Runs in SIESTA with BLYP gave the work function and density of states near the Fermi level of the 8 films that contain silicon listed in the table. Geometry: relaxed with r2SCAN prior to the calculations recorded here.

```
crystal         crystal structure    film  work function (eV)  DOS within 0.2 eV of the Fermi level (states/eV per atom)
Si6GeC(11-20)                 R3m   9.2 Å               4.459                                                       0.26
NiSi(001)                   P2_13   6.7 Å               4.122                                                       0.36
Pd2SiGe(010)               Pmc2_1  12.3 Å               3.904                                                       0.41
TiTaSi2(11-20)               R-3m   3.6 Å               3.853                                                       0.66
VMo4Si2Ge(101)             I4/mcm   4.3 Å               3.850                                                       0.62
CoNi3Si4(010)              Pmc2_1  11.3 Å               3.764                                                       0.39
Sc2AlSi2(100)              P4/mbm  16.4 Å               2.821                                                       0.48
BaSi(100)                    Cmcm   4.9 Å              −0.108                                                       0.79
```

The table showed a tendency for the work function to be smaller in crystals whose density of states near the Fermi level was higher. One case ran the other way: TiTaSi2(11-20), with the higher density of states near the Fermi level (0.66 states/eV per atom against 0.39 states/eV per atom for CoNi3Si4(010)), had a work function of 3.853 eV, larger than the 3.764 eV of CoNi3Si4(010). The density of states near the Fermi level ranged from 0.26 states/eV per atom for Si6GeC(11-20) up to 0.79 states/eV per atom for BaSi(100).